Distance to the site's neighbours and change in volume per atom across a set of point defects in crystals that contain niobium

Below, distance to the site's neighbours and change in volume per atom for 8 point defects in crystals that contain niobium. All of it was calculated in UPET at the PET-OMat-S level.

| crystal | crystal structure | defect | mean distance to neighbours (Å) | change in volume (%) |
|---|---|---|---|---|
| Nb3Ir | Pm-3n | Mn-doped, cell of 32 atoms | 2.9675 | -1.0 |
| NbC | rock salt | 6.25% Si | 2.4501 | 3.2 |
| Ti5Nb | P6/mmm | Hf-doped, cell of 36 atoms | 3.0314 | 0.8 |
| TaNb5N6 | P-6m2 | 6.67% Ti | 2.2336 | -0.6 |
| Ti2NbN3 | Pmmm | 8.33% C | 2.1233 | 0.5 |
| Ta2Nb4AsP5 | Imm2 | 25% Zr | 2.6378 | 2.4 |
| NbAs2 | C2/m | 12.5% Si | 2.6725 | -0.6 |
| NbN | NiAs type | Co-doped, cell of 48 atoms | 2.2365 | -0.6 |

There is no clear pattern between change in volume per atom and distance to the site's neighbours across these crystals.